The following table holds the maximum shift of a host atom and gap between filled and empty levels of 14 point defects in crystals that contain oxygen. The values come from calculations in GPAW with PBEsol.

| crystal | crystal structure | defect | max. shift of a host atom (Å) | gap between filled and empty levels (eV) |
|---|---|---|---|---|
| Zr3HfO8 | I-42m | Hf-on-Zr antisite (site 2 of 2), cell of 24 atoms | 0.023 | 4.17 |
| SnPbO3 | R3c | Pb-on-Sn antisite, cell of 30 atoms | 0.111 | 1.28 |
| ZnSiO3 | Imm2 | O vacancy (site 3 of 4), cell of 29 atoms | 0.073 | 2.13 |
| SiGeO4 | C222_1 | O interstitial, cell of 25 atoms | 0.873 | 3.30 |
| Si2CO6 | C2 | H interstitial, cell of 37 atoms | 0.873 | 1.63 |
| CaSeO4 | I4_1/a | O vacancy, cell of 23 atoms | 0.213 | 2.94 |
| ScAl3O6 | R3 | Al vacancy (site 1 of 3), cell of 39 atoms | 0.257 | 0.00 |
| NaCuO | I4/mmm | O vacancy, cell of 35 atoms | 0.157 | 1.41 |
| La2O3 | P-3m1 | O vacancy (6-fold site), cell of 29 atoms | 0.070 | 0.37 |
| WMoO6 | P4mm | W vacancy, cell of 31 atoms | 0.306 | 0.00 |
| BiAsO4 | P2_1/c | H interstitial, cell of 25 atoms | 0.530 | 0.58 |
| AlCuO2 | P6_3/mmc | Al-on-Cu antisite, cell of 32 atoms | 0.026 | 0.00 |
| NaAlSi2O6 | C2/c | Si vacancy, cell of 39 atoms | 0.277 | 0.06 |
| BaSrZrGeO6 | F-43m | Sr vacancy, cell of 39 atoms | 0.103 | 0.00 |

For the 4 crystals that contain silicon, the mean maximum shift of a host atom is 0.524 Å. The remaining entries average 0.180 Å. The maximum shift of a host atom and the gap between filled and empty levels appear unrelated in these data.